For 8 crystals that contain thallium, the table gives the mean nearest-neighbour distance and density as obtained from r2SCAN calculations carried out with VASP.

| crystal | structure | mean nearest-neighbour distance (Å) | density (g/cm³) |
|---|---|---|---|
| AlGa3TlP5 | R3m | 2.3783 | 4.58 |
| ThTl3 | Cu3Au type | 3.3965 | 12.66 |
| Zr3Tl | Pm-3n | 2.9085 | 8.80 |
| ScTlCu2O4 | P-6m2 | 1.9189 | 6.54 |
| InTlPt | half-Heusler | 2.8279 | 12.26 |
| AlTlS2 | P6_3/mmc | 2.6296 | 5.92 |
| TlF | rock salt | 2.7798 | 8.63 |
| AlTl3 | P-6m2 | 3.1753 | 9.72 |

The mean nearest-neighbour distance ranges from 1.9189 Å for ScTlCu2O4 to 3.3965 Å for ThTl3. The mean nearest-neighbour distance and the density go roughly hand in hand: a larger mean nearest-neighbour distance usually comes with a higher density. The trend does not hold for AlGa3TlP5 and ScTlCu2O4. With 2.3783 Å, AlGa3TlP5 has the larger mean nearest-neighbour distance (against 1.9189 Å for ScTlCu2O4), but its density is lower: 4.58 g/cm³ against 6.54 g/cm³. With 2.8279 Å and 2.7798 Å, InTlPt and TlF are close in mean nearest-neighbour distance, yet their density is 12.26 g/cm³ and 8.63 g/cm³ respectively.